## Table of gap between filled and empty levels and maximum atomic spin moment for point defects in crystals that contain silicon

Here we collect calculated gap between filled and empty levels and maximum atomic spin moment for 9 point defects in crystals that contain silicon. The calculations used rSCAN and were run in VASP 6.6.1. The crystal structures had been relaxed with r2SCAN before these calculations.

| crystal | crystal structure | defect | gap between filled and empty levels (eV) | max. spin moment of an atom (μB) |
|---|---|---|---|---|
| CaLi2SiO4 | I-42m | Ca vacancy, cell of 31 atoms | 0.00 | 0.276 |
| Y2Si2O7 | C2/m | Sr-doped, cell of 33 atoms | 0.04 | 0.231 |
| Ni2SiO4 | spinel | 12.5% C | 0.29 | 1.666 |
| Al2SiO5 | P-1 | V-doped, cell of 32 atoms | 0.53 | 0.937 |
| HfSi2Ge2SnN8 | P1 | Si vacancy (site 2 of 2), cell of 27 atoms | 0.63 | 0.596 |
| Mg2SiO4 | P-3m1 | Bi-doped, cell of 42 atoms | 0.74 | 0.269 |
| SiO2 | C2/c | Ag-doped, cell of 24 atoms | 0.74 | 0.399 |
| Cs2SiF6 | Fm-3m | Cu interstitial, cell of 37 atoms | 1.02 | 0.336 |
| SrSiO3 | C2/c | Sb-doped, cell of 30 atoms | 1.22 | 0.268 |

For this set of crystals, the maximum atomic spin moment does not follow the gap between filled and empty levels in any obvious way. Of all the crystals listed, Sb-doped SrSiO3 has the largest gap between filled and empty levels, at 1.22 eV. The smallest value belongs to the Ca vacancy in CaLi2SiO4, at 0.00 eV.